Band gaps of crystals of space group Cm from calculation

Below are 11 crystals of space group Cm. Their band gaps come from HSE06 calculations carried out in VASP 6.6.1. A relaxation with PBEsol preceded these calculations and fixed the structures. Only the mean atomic mass is taken from the formula. The other values are calculated.

```
crystal       mean atomic mass (u)  band gap (eV)
Cd3HgTe4                     131.0          1.050
Ge2Sb2Te3Se2                 103.3          0.000
Au5PS4Cl2                    101.2          2.344
Ge3PbSe4                      92.6          0.533
Zn3Cd5S8                      63.4          2.493
Li2GeSe3                      53.9          0.739
Al2GaAs2P                     50.8          2.097
ScIn3O6                       48.5          3.299
AlIn3O6                       46.7          3.286
Sc3InO6                       34.6          5.319
MgZnGe2O6                     33.1          3.563
```

Of all entries, Sc3InO6 has the largest band gap (5.319 eV) and Ge2Sb2Te3Se2 has the smallest (0.000 eV). Crystals with a larger band gap mostly have a lower mean atomic mass. For Au5PS4Cl2 and Li2GeSe3, the band gap is 2.344 eV and 0.739 eV, and the mean atomic mass is 101.2 u and 53.9 u. Here the crystal with the larger band gap has the higher mean atomic mass, against the tendency. Another exception is Cd3HgTe4 compared with Ge3PbSe4. Although Cd3HgTe4 has the larger band gap, 1.050 eV against 0.533 eV for Ge3PbSe4, it has a higher mean atomic mass: 131.0 u against 92.6 u. Averaged over the 4 crystals that contain oxygen, the band gap is 3.867 eV. For the remaining crystals the mean is 1.322 eV.